Table of defect formation energy, maximum shift of a host atom and density of states near the Fermi level for point defects in crystals that contain niobium

Each row is one of 8 point defects in crystals that contain niobium. The columns hold defect formation energy, maximum shift of a host atom and density of states near the Fermi level. The values come from PBE calculations run in the unnamed code.

| crystal | crystal structure | defect | defect formation energy (eV) | max. shift of a host atom (Å) | DOS within 0.4 eV of the Fermi level (states/eV per atom) |
|---|---|---|---|---|---|
| NbPS | Immm | S-on-Nb antisite, cell of 30 atoms | 4.27 | 0.2 | 0.391 |
| Ta3Nb2C5 | R-3m | Ta vacancy (site 1 of 2), cell of 39 atoms | 4.25 | 0.1 | 0.312 |
| Ta2NbN3 | P-6 | Ta vacancy (6-fold site), cell of 35 atoms | 3.88 | 0.1 | 0.206 |
| NbW | Cmmm | Nb vacancy, cell of 31 atoms | 3.54 | 0.1 | 0.733 |
| Nb3CN2 | Amm2 | C vacancy, cell of 29 atoms | 1.56 | 0.0 | 0.358 |
| Hf2Nb3WN6 | P3m1 | Nb vacancy (site 2 of 3), cell of 47 atoms | 1.13 | 0.1 | 0.361 |
| NbCrW2P2 | P4mm | W-on-Nb antisite, cell of 24 atoms | 0.70 | 0.0 | 0.571 |
| TiTa2NbC4 | R3m | C vacancy (next to 6 Ta), cell of 31 atoms | 0.50 | 0.0 | 0.333 |

The defect formation energy ranges from 0.50 eV for the C vacancy in TiTa2NbC4 to 4.27 eV for the S-on-Nb antisite in NbPS. A larger maximum shift of a host atom tends to go with a higher defect formation energy. Compare the Nb vacancy in Hf2Nb3WN6 with the C vacancy in Nb3CN2. The maximum shift of a host atom of the Nb vacancy in Hf2Nb3WN6, 0.1 Å, is larger than the 0.0 Å of the C vacancy in Nb3CN2. The defect formation energy of the Nb vacancy in Hf2Nb3WN6, 1.13 eV, is lower than the 1.56 eV of the C vacancy in Nb3CN2. This goes against the tendency.

The defects carry no charge. Atoms added or removed are taken from or given to the pure elements.